**Computed work function and surface energy for films with (110) faces**

We calculated the work function and surface energy of 10 films with (110) faces with PBE, using VASP, and list them in the following table.

```
crystal        crystal structure    film  work function (eV)  surface energy (J/m²)
Na2CdSi(110)               F-43m  12.3 Å               2.215                  0.298
In(110)                   I4/mmm  21.9 Å               3.976                  0.355
Ca(110)                      fcc   9.6 Å               2.828                  0.533
Li2AgSn(110)               F-43m   7.0 Å               3.960                  0.698
NaScPd2(110)              P4/mmm   9.1 Å               3.297                  0.835
Li4GaNi5(110)               P4/m   4.4 Å               3.274                  1.137
AlCu3(110)                 Fm-3m   6.2 Å               4.641                  1.335
TaP(110)                  I4_1md   8.3 Å               4.001                  2.283
V(110)                       bcc   6.4 Å               4.812                  2.411
VFe(110)               CsCl type   6.1 Å               4.550                  2.461
```

Values of work function range from 2.215 eV for Na2CdSi(110) to 4.812 eV for V(110). The work function is usually larger where the surface energy is higher. Compared with In(110), Li4GaNi5(110) has a higher surface energy (1.137 J/m² versus 0.355 J/m²) and yet a smaller work function (3.274 eV versus 3.976 eV).